Calculated volume per atom and formation energy of crystals of space group P3m1

The following values of volume per atom and formation energy were computed for 12 crystals of space group P3m1. All calculations were performed with MACE-MPA-0 in MACE.

<table>
<tr><th>crystal</th><th>volume per atom (Å³)</th><th>formation energy (eV/atom)</th></tr>
<tr><td>Ta3Cr3C4</td><td>11.01</td><td>-0.288</td></tr>
<tr><td>Al2GaInN4</td><td>12.15</td><td>-0.792</td></tr>
<tr><td>NbAlCN</td><td>12.85</td><td>-0.480</td></tr>
<tr><td>Li4S3O</td><td>14.52</td><td>-1.060</td></tr>
<tr><td>Al3CoPt4</td><td>14.62</td><td>-0.567</td></tr>
<tr><td>AlB2As2P</td><td>15.76</td><td>-0.047</td></tr>
<tr><td>Be3HgSeS3</td><td>18.01</td><td>-0.664</td></tr>
<tr><td>Mn2BeSeS2</td><td>19.92</td><td>-0.568</td></tr>
<tr><td>YAlAsN</td><td>20.69</td><td>-1.113</td></tr>
<tr><td>Zn4SeS3</td><td>21.08</td><td>-0.783</td></tr>
<tr><td>Al2GaAsP2</td><td>21.62</td><td>-0.518</td></tr>
<tr><td>Al2SbAs</td><td>26.38</td><td>-0.293</td></tr>
</table>

Of the crystals listed, AlB2As2P has the highest formation energy (-0.047 eV/atom), while YAlAsN has the lowest formation energy (-1.113 eV/atom). When the formation energy is compared with the volume per atom, no consistent pattern is found for these crystals. A similar formation energy does not guarantee a similar volume per atom. For Ta3Cr3C4 and Al2SbAs, the formation energy is -0.288 eV/atom and -0.293 eV/atom, but the volume per atom is 11.01 Å³ and 26.38 Å³.